Below are the band gaps of 10 crystals of three elements. We calculated them with r2SCAN0, using the unnamed plane-wave code. Before these calculations, each crystal structure had been relaxed with PBEsol. Unlike the other values, the mean atomic mass is simply worked out from the formula.

| crystal | band gap (eV) | mean atomic mass (u) |
|---|---|---|
| AlPO4 (I-4) | 8.67 | 20.33 |
| TiSiO4 (P2_1) | 7.02 | 23.32 |
| Si4GeC5 (I-4m2) | 3.20 | 24.50 |
| HfSi4C5 (I-4m2) | 2.31 | 35.09 |
| CoAgO2 (R-3m) | 3.83 | 49.70 |
| Hf2TiO6 (Immm) | 4.30 | 55.65 |
| SrCu2S2 (I4/mmm) | 2.92 | 55.77 |
| Hf3GeO8 (P-4m2) | 3.67 | 61.34 |
| GaCuSe2 (I-42d) | 2.27 | 72.80 |
| GaAgSe2 (I-42d) | 2.28 | 83.88 |

On the whole, a crystal with a larger band gap has a lower mean atomic mass. This is a tendency, not a law. Hf2TiO6 is an exception. Its band gap is larger than that of Si4GeC5 (4.30 eV against 3.20 eV). Yet its mean atomic mass is higher: 55.65 u against 24.50 u.